# Computed maximum zone-centre phonon frequency without LO shift, elastic constant C12 and shear modulus for crystals that contain niobium

The maximum zone-centre phonon frequency without LO shift, elastic constant C12 and shear modulus of 17 crystals that contain niobium are listed in the table below. All values were calculated at the SevenNet-l3i5 level with SevenNet.

```
crystal           structure  max. phonon at Γ, no LO shift (cm⁻¹)  C12 (GPa)  shear modulus (GPa)
TaNb4Mo5             P4/mmm                                202.08      189.8                   44
Nb3V3As2                R32                                265.88      158.1                   81
TaNb3In2Ge4Sb2         I4mm                                274.75       82.6                   39
NbAlW2              Heusler                                331.07      256.7                   70
NbZn2           cubic Laves                                340.37      103.8                   56
TaNbMo2P4              P3m1                                390.25      133.8                   99
Nb2S5                I4/mmm                                480.63       59.2                    9
Zr2HfNb2N5             I4mm                                513.42      255.6                  102
NbMoCN                 P3m1                                524.56      251.9                  105
TiNb5N6               P-3m1                                584.08      195.3                   70
Ba2TiNbO6             Fm-3m                                620.08      100.2                   81
BaCaNb2O6            P4/mmm                                623.32       96.1                   62
TaNbN2                 P321                                656.41      230.4                  121
Ba2NbRuO6            P4/mmm                                659.84      108.5                   74
Hf2Ta3NbN6            P-6m2                                711.31      192.1                  139
NbSiC2                P-4m2                                742.97      109.4                   42
Na2TaNbO6                R3                                891.95       71.3                   52
```

The maximum zone-centre phonon frequency without LO shift does not vary in any systematic way with the shear modulus for these crystals. Of all entries, Na2TaNbO6 shows the highest maximum zone-centre phonon frequency without LO shift (891.95 cm⁻¹) and TaNb4Mo5 the lowest (202.08 cm⁻¹).